### Crystals that contain magnesium: calculated mean nearest-neighbour distance, density and band gap

The mean nearest-neighbour distance, density and band gap given below for 10 crystals that contain magnesium come from calculations with PBEsol in the unnamed code.

```
crystal,structure,mean nearest-neighbour distance (Å),density (g/cm³),band gap (eV)
Y3Mg2Sn,P-3m1,3.156,4.66,0.00
Ba4Mg2In2Si3Ge,Fmm2,2.942,4.57,0.00
MgSb2,I4/mcm,2.914,6.01,0.00
Mg5Se2S3,R3m,2.471,2.60,2.64
Mg4CdS5,R3m,2.453,2.67,2.22
Mg2Sc6O,Fm-3m,2.422,3.04,0.00
Mg2Zn3SeS4,I-4m2,2.376,3.56,2.30
MgTiN2,R-3m,2.102,4.30,0.29
MgCoO2,R-3m,2.083,5.22,0.00
Mg3N2,P6_3/mmc,2.070,2.67,1.33
```

The mean band gap is 2.39 eV among the 3 crystals that contain sulfur and 0.23 eV among those that do not. The density tends to run against the band gap, being lower for most crystals whose band gap is larger. Mg2Zn3SeS4 and Mg3N2 run against this tendency. Although the band gap of Mg2Zn3SeS4 is larger, 2.30 eV as against 1.33 eV, its density (3.56 g/cm³) is higher than that of Mg3N2 (2.67 g/cm³).